Debye temperature, Poisson's ratio and Young's modulus in crystals that contain lead

For 18 crystals that contain lead I computed the Debye temperature, Poisson's ratio and Young's modulus using PET-OMAD-S as implemented in UPET. The values are collected below. I did not calculate the mean atomic mass. It comes from the chemical formula alone.

| crystal | elastic Debye temperature (K) | Poisson's ratio | mean atomic mass (u) | Young's modulus (GPa) |
|---|---|---|---|---|
| LaPdPb2 (P4/mmm) | 156.9 | 0.3558 | 164.9 | 56 |
| CdPb4Te5 (I4/m) | 161.9 | 0.2983 | 157.9 | 51 |
| Pb3SeS2 (Immm) | 193.6 | 0.2985 | 127.4 | 62 |
| Sn2Pb2TeSe3 (P4/mmm) | 188.1 | 0.3102 | 127.0 | 58 |
| Pb4SeS3 (Pm-3m) | 197.3 | 0.2997 | 125.5 | 64 |
| Pb7SeS6 (C2/m) | 199.8 | 0.2958 | 123.0 | 64 |
| SiGe5Pb4 (Imm2) | 165.6 | 0.3389 | 122.0 | 43 |
| GePbTeSe (R3m) | 192.7 | 0.2639 | 121.6 | 57 |
| WPbSe4 (I4_1/a) | 129.9 | 0.3799 | 117.8 | 27 |
| Sc2PbTe4 (Pnma) | 194.0 | 0.2849 | 115.4 | 54 |
| Pb4CCl4 (I4/mmm) | 90.4 | 0.4550 | 109.2 | 13 |
| Ge3Pb (P3m1) | 186.7 | 0.3246 | 106.3 | 49 |
| Sn2Pb2P2BrCl (P2/m) | 182.2 | 0.3239 | 103.6 | 45 |
| Ge3PbSe4 (Pm-3m) | 242.8 | 0.3013 | 92.6 | 74 |
| WPbS4 (I4_1/a) | 167.2 | 0.3645 | 86.5 | 34 |
| Si5GeSnPb (Cm) | 298.1 | 0.2932 | 67.4 | 81 |
| Si4GeSnPbC5 (Cm) | 511.3 | 0.2665 | 47.6 | 199 |
| Si4GePbN8 (R3m) | 770.5 | 0.2384 | 36.0 | 379 |

Crystals with a higher Poisson's ratio mostly have a lower Debye temperature, though not without exceptions. An exception I find is Ge3PbSe4, whose Poisson's ratio (0.3013) is higher than that of GePbTeSe (0.2639) while its Debye temperature (242.8 K) is higher than that of GePbTeSe (192.7 K).

Averaged over the 7 crystals that contain germanium, the Poisson's ratio is 0.2895. For the rest it is 0.3333. The Poisson's ratio hardly differs between GePbTeSe (0.2639) and Si4GeSnPbC5 (0.2665), while the Debye temperature does, 192.7 K against 511.3 K.